The effective electron mass and band gap of 10 crystals that contain sulfur were calculated with VASP 6.6.1 at the PBE level and are collected in the table. All structures were relaxed with PBEsol before these calculations. The mean atomic mass column is derived from the formula and is not a result of the runs.

<table>
<tr><th>crystal</th><th>structure</th><th>electron mass (mₑ)</th><th>band gap (eV)</th><th>mean atomic mass (u)</th></tr>
<tr><td>NaLiS2</td><td>C2/m</td><td>0.55</td><td>1.45</td><td>24</td></tr>
<tr><td>Ti2SN2</td><td>Cmc2_1</td><td>0.97</td><td>1.39</td><td>31</td></tr>
<tr><td>Li2CdGeS4</td><td>Pmn2_1</td><td>0.28</td><td>2.42</td><td>41</td></tr>
<tr><td>Li4Cd2GeSnS8</td><td>Pm</td><td>0.28</td><td>2.20</td><td>44</td></tr>
<tr><td>GeSeS</td><td>C2</td><td>0.61</td><td>1.72</td><td>61</td></tr>
<tr><td>Zn2HgS3</td><td>P3m1</td><td>0.11</td><td>0.44</td><td>71</td></tr>
<tr><td>Zn2CdHgS4</td><td>P3m1</td><td>0.12</td><td>0.80</td><td>72</td></tr>
<tr><td>Zn2Cd3Se2S3</td><td>R3m</td><td>0.11</td><td>1.18</td><td>72</td></tr>
<tr><td>Ge2Sn2TeSeS2</td><td>P1</td><td>0.42</td><td>0.34</td><td>82</td></tr>
<tr><td>Zr2Pb3S7</td><td>I4/mmm</td><td>0.29</td><td>0.37</td><td>86</td></tr>
</table>

Crystals with a larger band gap tend to have a lower mean atomic mass. The tendency does not hold for Li2CdGeS4 against NaLiS2: the band gap is larger for Li2CdGeS4 (2.42 eV against 1.45 eV), whereas its mean atomic mass is higher (41 u against 24 u). The 3 crystals that contain lithium have a mean band gap of 2.02 eV, against 0.89 eV for the rest. The band gap ranges from 0.34 eV for Ge2Sn2TeSeS2 to 2.42 eV for Li2CdGeS4. Whether each of these crystals can actually be made is not something these calculations show. Some exist only on paper.